## Crystals that contain aluminium: basal-plane Drude plasma energy, basal-plane product of resistivity and mean free path and bulk modulus

For 10 crystals that contain aluminium, the table gives the basal-plane Drude plasma energy, basal-plane product of resistivity and mean free path and bulk modulus obtained from PBEsol calculations in VASP.

```
crystal    structure  basal-plane Drude plasma energy (eV)  basal-plane product of resistivity and mean free path (×10⁻¹⁶ Ω m²)  bulk modulus (GPa)
BaAlSi         P-6m2                                   3.9                                                                 16.2                  52
AlIn          P4/mmm                                  11.4                                                                  6.1                  55
AlCu          P4/mmm                                   7.5                                                                  9.4                 123
TiAlCu          I4mm                                   3.6                                                                 13.5                 133
Al3Mo2        I4/mmm                                   4.5                                                                 11.4                 153
Hf2AlN          R-3m                                   4.3                                                                 16.5                 160
Al3CoNiPt       P4mm                                   5.1                                                                 11.8                 191
Al2NiRu       P4/mmm                                   5.3                                                                 10.4                 192
ZrAl2Ru3       P-3m1                                   4.6                                                                 11.0                 210
TaAlIr2       P4/mmm                                   6.6                                                                  8.7                 275
```

At 16.5 ×10⁻¹⁶ Ω m², the basal-plane product of resistivity and mean free path of Hf2AlN is the largest in the set. That of AlIn, 6.1 ×10⁻¹⁶ Ω m², is the smallest. In general, a higher basal-plane Drude plasma energy goes with a smaller basal-plane product of resistivity and mean free path in this table. The tendency does not hold for Hf2AlN and TiAlCu. Of the two, Hf2AlN has the higher basal-plane Drude plasma energy (4.3 eV against 3.6 eV), while its basal-plane product of resistivity and mean free path is larger: 16.5 ×10⁻¹⁶ Ω m² against 13.5 ×10⁻¹⁶ Ω m².